The table below gives the minimum direct gap, ionisation energy and electron affinity of 8 films that contain magnesium. I calculated all values with PBE+D3 in GPAW. All structures had first been relaxed using PBEsol.

| crystal | crystal structure | film | minimum direct gap (eV) | ionisation energy (eV) | electron affinity (eV) |
|---|---|---|---|---|---|
| MgO(110) | rock salt | 17.9 Å | 2.2 | 4.6 | 2.4 |
| MgTe(10-10) | P6_3mc | 3.9 Å | 2.9 | 5.8 | 2.9 |
| Mg3H2Cl4(100) | I4/mmm | 7.3 Å | 4.5 | 7.6 | 3.1 |
| Mg2AsCl(11-20) | R3m | 4.4 Å | 2.1 | 5.4 | 3.6 |
| Mg2ZnCdO4(11-20) | P3m1 | 5.0 Å | 1.8 | 5.6 | 3.8 |
| MgGeN2(11-20) | P3m1 | 9.6 Å | 0.9 | 4.8 | 3.9 |
| MgCdSe2(110) | I-42d | 17.0 Å | 1.9 | 6.0 | 4.1 |
| MgSiAs2(110) | I-42d | 12.6 Å | 1.0 | 5.2 | 4.3 |

Where one crystal has a larger minimum direct gap than another, its electron affinity is in most cases smaller. Mg3H2Cl4(100) does not fit this tendency: its minimum direct gap is larger than that of MgO(110) (4.5 eV against 2.2 eV), yet its electron affinity is larger (3.1 eV against 2.4 eV). At 4.5 eV, the minimum direct gap of Mg3H2Cl4(100) is the largest in the set. The smallest minimum direct gap belongs to MgGeN2(11-20), with 0.9 eV.